Calculated minimum optical phonon frequency and formation energy for 7 crystals that contain phosphorus (PET-OMAD-S, UPET). Unlike the other columns, the mean atomic mass follows from the formula alone.

| crystal | mean atomic mass (u) | min. optical phonon at Γ (cm⁻¹) | formation energy (eV/atom) |
|---|---|---|---|
| TaPbP2Cl (Ima2) | 97.11 | -99.25 | -0.31 |
| Ti3P2S3 (P-62m) | 37.72 | -39.33 | -1.01 |
| Nb2BiPS4 (P-3m1) | 69.25 | 27.04 | -0.76 |
| GaIn5P6 (P31m) | 69.14 | 53.27 | -0.23 |
| AlIn2P3 (P-3m1) | 58.26 | 90.20 | -0.12 |
| InP2N3 (Cm) | 36.46 | 148.04 | -0.29 |
| B5P3N2 (Imm2) | 17.50 | 238.43 | -0.44 |

Of all entries, B5P3N2 shows the highest minimum optical phonon frequency (238.43 cm⁻¹) and TaPbP2Cl the lowest (-99.25 cm⁻¹). The mean atomic mass broadly runs against the minimum optical phonon frequency: a higher minimum optical phonon frequency usually comes with a lower mean atomic mass. Against the trend, GaIn5P6 has a mean atomic mass of 69.14 u, higher than the 37.72 u of Ti3P2S3, even though its minimum optical phonon frequency of 53.27 cm⁻¹ is higher than the -39.33 cm⁻¹ of Ti3P2S3. The table gives imaginary frequencies as negative numbers. A structure with such a mode is not stable in this form.